## Point defects in crystals that contain strontium: maximum gap near the Fermi level and maximum atomic spin moment

This brief covers 9 point defects in crystals that contain strontium. For each, it gives maximum gap near the Fermi level and maximum atomic spin moment. The values come from HSE06 calculations run in the unnamed code. These calculations start from structures relaxed with r2SCAN.

```
crystal     crystal structure                      defect  max. gap near the Fermi level (eV)  max. spin moment of an atom (μB)
SrZrO3                   Pnma  In-doped, cell of 40 atoms                                 4.9                               0.1
SrO2                     Cmcm   Y-doped, cell of 36 atoms                                 3.0                               0.5
SrSiO3                   C2/c   B-doped, cell of 30 atoms                                 3.8                               0.4
Sr3V2O8                  R-3m  Hf-doped, cell of 26 atoms                                 4.2                               0.3
SrBiClO2                 Cmcm                      25% Se                                 2.9                               0.5
Sr2NiTeO6                I4/m   K-doped, cell of 50 atoms                                 3.2                               1.7
SrTiO3                 I4/mcm  Mn-doped, cell of 40 atoms                                 2.8                               2.7
Sr2Ti3O8                 C2/m  Sc-doped, cell of 26 atoms                                 3.7                               0.2
BaSrHfTiO6              F-43m  La-doped, cell of 40 atoms                                 4.0                               0.1
```

The trend is negative. A larger maximum gap near the Fermi level usually comes with a smaller maximum atomic spin moment. Compare K-doped Sr2NiTeO6 with SrBiClO2 with 25% Se. The maximum gap near the Fermi level of K-doped Sr2NiTeO6 is larger, at 3.2 eV against 2.9 eV. The maximum atomic spin moment of K-doped Sr2NiTeO6 is larger, at 1.7 μB against 0.5 μB. This breaks the trend.